Here are 11 point defects in crystals that contain sulfur. Their maximum shift of a host atom, gap between filled and empty levels and outward shift of the neighbours were calculated with PBEsol in the unnamed plane-wave code.

| crystal | crystal structure | defect | max. shift of a host atom (Å) | gap between filled and empty levels (eV) | mean outward shift of neighbours (Å) |
|---|---|---|---|---|---|
| ZnCd3S4 | P-42m | S vacancy, −0.5% biaxial strain in the (001) plane, cell of 31 atoms | 0.57 | 1.876 | -0.26 |
| Mg7ZnS8 | Cmmm | S vacancy (site 2 of 3), cell of 31 atoms | 1.11 | 1.691 | -0.11 |
| Zn2CdTe2S | Cm | Te vacancy (next to 2 Cd and 2 Zn), cell of 35 atoms | 0.78 | 1.138 | -0.13 |
| Cd6SeS5 | P3m1 | S vacancy (site 2 of 5), cell of 35 atoms | 0.70 | 0.925 | -0.41 |
| Ge2SeS | – | Se vacancy, sheet, cell of 31 atoms | 0.62 | 0.832 | -0.42 |
| Cd4SeS3 | P3m1 | Se-on-S antisite (site 1 of 3), cell of 32 atoms | 0.10 | 0.744 | 0.08 |
| Ce2ZrS6 | P-3m1 | Ce-on-Zr antisite, cell of 36 atoms | 0.13 | 0.474 | 0.10 |
| Sn2SeS | R-3m | Sn vacancy (next to 6 Se), cell of 31 atoms | 0.10 | 0.000 | 0.04 |
| Pb4TeS3 | Amm2 | Te vacancy, cell of 31 atoms | 0.22 | 0.000 | -0.17 |
| Ag4Bi4Se7S | R3m | Se-on-Bi antisite (next to 1 S and 5 Se), cell of 32 atoms | 0.41 | 0.000 | -0.06 |
| CuIrGeS4 | Imma | S-on-Ir antisite, cell of 28 atoms | 0.15 | 0.000 | 0.11 |

A larger outward shift of the neighbours usually goes with a smaller maximum shift of a host atom. Compare the S vacancy in Mg7ZnS8 and the S vacancy in ZnCd3S4: the outward shift of the neighbours of the S vacancy in Mg7ZnS8 is larger (-0.11 Å against -0.26 Å), while its maximum shift of a host atom is larger (1.11 Å against 0.57 Å). The outward shift of the neighbours ranges from -0.42 Å for the Se vacancy in Ge2SeS to 0.11 Å for the S-on-Ir antisite in CuIrGeS4.